Calculated ionisation energy, band gap and electron affinity for films that contain gallium

What follows is a table of 11 films that contain gallium. The ionisation energy, band gap and electron affinity in it were calculated at the PBE level with SIESTA 5.4.2. Before these calculations, the structures had been relaxed with a different method, PBEsol.

```
crystal           crystal structure    film  ionisation energy (eV)  band gap (eV)  electron affinity (eV)
GaSb(110)               zinc blende  13.0 Å                   4.339           0.52                    3.82
AlGaIn2As4(010)                  Cm  10.4 Å                   4.893           0.89                    4.00
AlGaAsP(010)                 Pmc2_1  13.6 Å                   5.005           1.05                    3.96
GaInN2(11-20)                   R3m  10.1 Å                   5.157           0.75                    4.40
Al2Ga3As2P3(100)               Imm2   5.9 Å                   5.166           0.28                    4.89
Al2Ga3AsP4(010)                  Cm   7.8 Å                   5.338           1.22                    4.11
Ga3InAs4(010)                    Cm   4.1 Å                   5.368           1.84                    3.52
LiGaSeS(100)                 Pmn2_1   9.7 Å                   5.595           2.09                    3.51
MgGaInO4(11-20)                 R3m   5.0 Å                   5.619           1.63                    3.99
GaN(110)                zinc blende  20.7 Å                   5.628           1.65                    3.98
AlGaO3(11-20)                   R-3   7.3 Å                   6.982           2.33                    4.65
```

There is a general tendency for the band gap to be larger when the ionisation energy is higher, but it is a tendency, not a strict rule. For Al2Ga3As2P3(100) and AlGaIn2As4(010), the ionisation energy is 5.166 eV and 4.893 eV, and the band gap is 0.28 eV and 0.89 eV. Here the crystal with the higher ionisation energy has the smaller band gap, against the tendency. In this set, AlGaO3(11-20) has the highest ionisation energy, 6.982 eV, and GaSb(110) the lowest, 4.339 eV.